This section treats 14 point defects in crystals that contain sulfur. The table gives their change in volume per atom, maximum atomic spin moment and distance to the site's neighbours, each computed with rev-vdW-DF2 in VASP 6.6.1.

| crystal | crystal structure | defect | change in volume (%) | max. spin moment of an atom (μB) | mean distance to neighbours (Å) |
|---|---|---|---|---|---|
| MnPS3 | C2/m | Sn-doped, cell of 30 atoms | 4.3 | 4.2 | 2.8492 |
| AlPS4 | I222 | 4.17% I | 3.8 | 0.2 | 2.7913 |
| SbSI | Pnma | Se-doped, cell of 24 atoms | -1.6 | 0.3 | 2.7884 |
| TaCrS4 | P-6m2 | Sn-doped, cell of 24 atoms | 6.4 | 1.5 | 2.5546 |
| VPtS4 | P-3m1 | Sb-doped, cell of 24 atoms | 2.1 | 1.2 | 2.5189 |
| ZrPtSe2S2 | P3m1 | V-doped, cell of 24 atoms | -3.2 | 1.3 | 2.5043 |
| VMoS4 | P-6m2 | Al-doped, cell of 24 atoms | 1.6 | 0.8 | 2.4078 |
| HfSnS4 | P-3m1 | Fe-doped, cell of 24 atoms | -3.2 | 1.8 | 2.3820 |
| WSeS | P-6m2 | Fe-doped, cell of 24 atoms | -0.5 | 1.8 | 2.3637 |
| TiMoS4 | P-6m2 | Fe-doped, cell of 24 atoms | -1.0 | 0.9 | 2.3211 |
| WMoSe2S2 | P-6m2 | 11.1% Fe | -0.3 | 1.3 | 2.3209 |
| HgPbS2 | R3m | Cu-doped, cell of 28 atoms | -2.0 | 0.2 | 2.3163 |
| VWS4 | P-6m2 | Cr-doped, cell of 24 atoms | -1.2 | 0.8 | 2.3150 |
| ZrVSe2S2 | P-3m1 | N-doped, cell of 24 atoms | -3.4 | 1.0 | 2.0595 |

The maximum atomic spin moment does not follow the distance to the site's neighbours in any evident way here.